The substitution energy, change in volume per atom and distance to the site's neighbours of 7 point defects in crystals that contain nitrogen were computed in UPET at the PET-OMAD-S level and are listed here.

| crystal | crystal structure | defect | substitution energy (eV) | change in volume (%) | mean distance to neighbours (Å) |
|---|---|---|---|---|---|
| MoN | WC type | Ti-doped, cell of 36 atoms | -3.32 | -0.4 | 2.1453 |
| Zr3NbC2N2 | R-3m | W-doped, cell of 32 atoms | 1.39 | -0.6 | 2.2263 |
| Zr8C3N5 | Cm | Si-doped, cell of 48 atoms | 3.12 | 2.1 | 2.4569 |
| ZrTi2N3 | P-3m1 | Nb-doped, cell of 24 atoms | 1.30 | -1.1 | 2.2205 |
| WN | WC type | Se-doped, cell of 36 atoms | 4.24 | 3.9 | 2.4158 |
| Hf5C2N3 | R-3m | P-doped, cell of 30 atoms | 2.91 | 3.4 | 2.4553 |
| NbMo3N4 | P-6m2 | W-doped, cell of 32 atoms | 1.39 | -0.3 | 2.1440 |

- In most pairs, the crystal with the larger change in volume per atom also has the higher substitution energy.
- Ti-doped MoN and W-doped Zr3NbC2N2 run against this tendency: Ti-doped MoN has the larger change in volume per atom (-0.4 % against -0.6 %), yet its substitution energy is lower, -3.32 eV against 1.39 eV.
- At 4.24 eV, the substitution energy of Se-doped WN is the highest in the set, and at -3.32 eV, that of Ti-doped MoN is the lowest.

Defect energies are for neutral defects and for atoms exchanged with the pure elements.